# Calculated distance to the site's neighbours and change in volume per atom for lanthanum-doped crystals

The distance to the site's neighbours and change in volume per atom shown here for 15 lanthanum-doped crystals come from SevenNet-0 calculations run in SevenNet.

| crystal | crystal structure | defect | mean distance to neighbours (Å) | change in volume (%) |
|---|---|---|---|---|
| SrCaF4 | R-3m | La-doped, cell of 24 atoms | 2.46 | 5.7 |
| HfSnO4 | Pmn2_1 | La-doped, cell of 24 atoms | 2.35 | 5.5 |
| Zr3HfO8 | Amm2 | La-doped, cell of 24 atoms | 2.42 | 4.9 |
| MgZn2O3 | Pmm2 | La-doped, cell of 48 atoms | 2.28 | 3.4 |
| Sc2Si2O7 | C2/m | La-doped, cell of 33 atoms | 2.47 | 2.9 |
| ZnCdO2 | P3m1 | La-doped, cell of 36 atoms | 2.28 | 2.3 |
| YTaBe2Si2 | P-3m1 | La-doped, cell of 24 atoms | 3.02 | 2.1 |
| YTaO4 | P2_1 | La-doped, cell of 24 atoms | 2.43 | 1.6 |
| Sr2Ca2SiGe | Pmn2_1 | La-doped, cell of 24 atoms | 3.08 | 0.9 |
| YNi | Pnma | La-doped, cell of 32 atoms | 2.97 | 0.8 |
| ThTiB4 | Cmmm | La-doped, cell of 24 atoms | 2.91 | 0.3 |
| SrPt3P | P4/nmm | La-doped, cell of 30 atoms | 3.28 | 0.1 |
| Sr3Ti2O7 | I4/mmm | La-doped, cell of 48 atoms | 2.74 | -0.1 |
| SrPd2Ge2 | I4/mmm | La-doped, cell of 25 atoms | 3.43 | -0.9 |
| SrCd2As2 | P-3m1 | La-doped, cell of 30 atoms | 3.12 | -1.1 |

Change in volume per atom and distance to the site's neighbours tend to move in opposite directions here: a larger distance to the site's neighbours mostly comes with a smaller change in volume per atom. Against the tendency, La-doped SrCaF4 has a larger distance to the site's neighbours than La-doped ZnCdO2 (2.46 Å against 2.28 Å) and still a change in volume per atom that is larger, 5.7 % against 2.3 %. A similar distance to the site's neighbours does not imply a similar change in volume per atom: La-doped SrCaF4 and La-doped YTaO4 have 2.46 Å and 2.43 Å, but 5.7 % and 1.6 %. With 5.7 %, La-doped SrCaF4 has the largest change in volume per atom listed, while La-doped SrCd2As2 has the smallest at -1.1 %.